The table below collects the density and volume per atom for 17 crystals of three elements, computed with PET-MAD-S 1.6+D3(BJ) in UPET. The mean atomic mass column isn't a calculated result, since it simply follows from the formula.

\begin{tabular}{lrrrr}
\hline
crystal & structure & mean atomic mass (u) & density (g/cm³) & volume per atom (Å³) \\
\hline
CsMgBr3 & P6\_3/mmc & 79.4 & 4.1 & 31.9 \\
Sb2Te2Se & Cm & 115.5 & 6.2 & 31.1 \\
Cd5TeSe4 & I-4m2 & 100.6 & 5.7 & 29.5 \\
NbAg3S4 & P-43m & 68.1 & 4.2 & 27.2 \\
Hg3SeS2 & P3m1 & 124.1 & 7.7 & 26.8 \\
MgHg4S5 & I-4 & 98.7 & 6.5 & 25.0 \\
HgSO4 & F-43m & 49.4 & 3.3 & 24.6 \\
Hf5Se8S2 & P3m1 & 105.9 & 7.2 & 24.5 \\
CsPbF3 & cubic perovskite & 79.4 & 5.9 & 22.3 \\
Mo4Se3S5 & Pm & 65.1 & 5.7 & 18.9 \\
CdSnO2 & Pm & 65.8 & 6.6 & 16.6 \\
Sc3GaN4 & P-6m2 & 32.6 & 4.3 & 12.6 \\
HfGeO4 & I-4m2 & 52.5 & 7.2 & 12.2 \\
MgZnO2 & R3m & 30.4 & 4.3 & 11.7 \\
YAlN2 & R-3m & 36.0 & 5.3 & 11.2 \\
InAlN2 & P4/mmm & 42.5 & 6.7 & 10.5 \\
Al5GaN6 & Cm & 24.1 & 3.8 & 10.5 \\
\hline
\end{tabular}

On the whole, volume per atom and mean atomic mass go up together, in the sense that crystals whose volume per atom is larger mostly have a higher mean atomic mass. One exception is CsMgBr3 against Hg3SeS2: CsMgBr3 has the larger volume per atom (31.9 Å³ against 26.8 Å³), yet its mean atomic mass is lower, 79.4 u against 124.1 u. Similar volume per atom doesn't mean similar mean atomic mass, as HgSO4 (24.6 Å³) and Hf5Se8S2 (24.5 Å³) show with a mean atomic mass of 49.4 u and 105.9 u respectively.